# The mean nearest-neighbour distance, density and formation energy of crystals that contain oxygen

We calculated the mean nearest-neighbour distance, density and formation energy of 10 crystals that contain oxygen with MACE-MPA-0+D3(BJ) in MACE. The table reports the results. Unlike the other columns, the mean atomic mass requires no calculation beyond the formula.

```
crystal            mean nearest-neighbour distance (Å)  density (g/cm³)  mean atomic mass (u)  formation energy (eV/atom)
Si3GeO8 (P3)                                     1.631            2.429                    24                       -2.67
AlHO2 (Cmc2_1)                                   1.449            3.110                    15                       -2.53
Al2O3 (Pbcn)                                     1.864            4.043                    20                       -3.18
SrMgTi2O6 (Fm-3m)                                2.096            4.344                    30                       -3.04
TiGeO4 (P2_1/c)                                  1.910            5.109                    31                       -2.53
MgZn5O6 (P31m)                                   1.982            5.117                    37                       -1.79
MgGaInO4 (Imma)                                  2.026            5.518                    39                       -2.21
Al3BiO6 (Cm)                                     1.878            5.592                    39                       -2.54
Al5In3O12 (P1)                                   1.923            5.791                    34                       -2.63
TiTa2SnO8 (I-42m)                                1.949            7.742                    55                       -2.66
```

The density and the mean atomic mass mostly rise together in this table. One exception is Al5In3O12. Its density of 5.791 g/cm³ exceeds the 5.518 g/cm³ of MgGaInO4, but its mean atomic mass (34 u) is lower than that of MgGaInO4 (39 u). The atoms in MgGaInO4 are heavier than those in Al5In3O12. They also occupy more room, 11.73 Å³ per atom against 9.62 Å³. The volume difference is the larger effect, and it makes MgGaInO4 the less dense crystal.